Here you find calculated mean nearest-neighbour distance, band gap and work function for 11 films that contain cadmium. The method is PBEsol, and the program is GPAW 26.7.0.

```json
[
  {"crystal": "LiCdSn(11-20)", "crystal structure": "P6_3/mmc", "film": "7.2 Å", "mean nearest-neighbour distance (Å)": 2.909, "band gap (eV)": 0.000, "work function (eV)": 4.362},
  {"crystal": "LaInCd2(111)", "crystal structure": "–", "film": "8 Å, Cd at the surface", "mean nearest-neighbour distance (Å)": 3.147, "band gap (eV)": 0.000, "work function (eV)": 3.204},
  {"crystal": "CdGeTe2(100)", "crystal structure": "–", "film": "12 Å, Cd at the surface", "mean nearest-neighbour distance (Å)": 2.873, "band gap (eV)": 0.000, "work function (eV)": 4.678},
  {"crystal": "CdSnAs2(11-20)", "crystal structure": "R-3m", "film": "7.9 Å", "mean nearest-neighbour distance (Å)": 2.706, "band gap (eV)": 0.000, "work function (eV)": 4.689},
  {"crystal": "CdRh2Sn(110)", "crystal structure": "Heusler", "film": "4.5 Å", "mean nearest-neighbour distance (Å)": 2.711, "band gap (eV)": 0.000, "work function (eV)": 4.613},
  {"crystal": "Zn3CdS4(010)", "crystal structure": "Amm2", "film": "14.0 Å", "mean nearest-neighbour distance (Å)": 2.280, "band gap (eV)": 0.000, "work function (eV)": 4.902},
  {"crystal": "K5Cd2Hg8(110)", "crystal structure": "–", "film": "11 Å, Cd at the surface", "mean nearest-neighbour distance (Å)": 3.139, "band gap (eV)": 0.000, "work function (eV)": 2.913},
  {"crystal": "Li2TlCd(110)", "crystal structure": "F-43m", "film": "9.5 Å", "mean nearest-neighbour distance (Å)": 2.845, "band gap (eV)": 0.000, "work function (eV)": 3.978},
  {"crystal": "Cd3Ni2Ag3(111)", "crystal structure": "–", "film": "9 Å, Cd at the surface", "mean nearest-neighbour distance (Å)": 2.709, "band gap (eV)": 0.000, "work function (eV)": 4.469},
  {"crystal": "CdO(110)", "crystal structure": "rock salt", "film": "6.7 Å", "mean nearest-neighbour distance (Å)": 2.238, "band gap (eV)": 0.000, "work function (eV)": 5.031},
  {"crystal": "GaCdNiSn(10-10)", "crystal structure": "–", "film": "7 Å, Ga at the surface", "mean nearest-neighbour distance (Å)": 2.496, "band gap (eV)": 0.000, "work function (eV)": 4.129}
]
```

Crystals with a larger mean nearest-neighbour distance tend to have a smaller work function. The trend is not strict. For CdGeTe2(100) the mean nearest-neighbour distance is 2.873 Å, for GaCdNiSn(10-10) it is 2.496 Å. So CdGeTe2(100) has the larger mean nearest-neighbour distance. But the work function of CdGeTe2(100) (4.678 eV) is larger than that of GaCdNiSn(10-10) (4.129 eV). LiCdSn(11-20) and Li2TlCd(110) are also an exception. LiCdSn(11-20) has the larger mean nearest-neighbour distance (2.909 Å against 2.845 Å). But its work function is larger: 4.362 eV against 3.978 eV.